**Mean nearest-neighbour distance, net spin moment per atom and density of states near the Fermi level, calculated for crystals that contain nickel**

For 9 crystals that contain nickel, mean nearest-neighbour distance, net spin moment per atom and density of states near the Fermi level were calculated with PBEsol in VASP, and the table gives the results.

```
crystal         structure  mean nearest-neighbour distance (Å)  net moment per atom (μB)  DOS within 0.2 eV of the Fermi level (states/eV per atom)
Dy2NiIr           Heusler                                 2.89                     2.407                                                       4.33
Fe2NiPt              Cmmm                                 2.56                     1.584                                                       0.63
FeCo2Ni             I-4m2                                 2.46                     1.577                                                       0.85
Co3Ni          Cu3Au type                                 2.45                     1.386                                                       1.09
FeCoNi2              Pmm2                                 2.45                     1.373                                                       0.73
Fe2CoNi3Pt2          Pmmm                                 2.55                     1.292                                                       0.68
MnNiPd2O4            P2/m                                 1.94                     0.542                                                       0.45
NiCuPt       half-Heusler                                 2.40                     0.313                                                       1.47
Ni2CuAg             F-43m                                 2.51                     0.096                                                       1.28
```

The highest density of states near the Fermi level is that of Dy2NiIr, at 4.33 states/eV per atom, and the lowest is that of MnNiPd2O4, at 0.45 states/eV per atom. The table shows no clear tendency connecting mean nearest-neighbour distance with density of states near the Fermi level.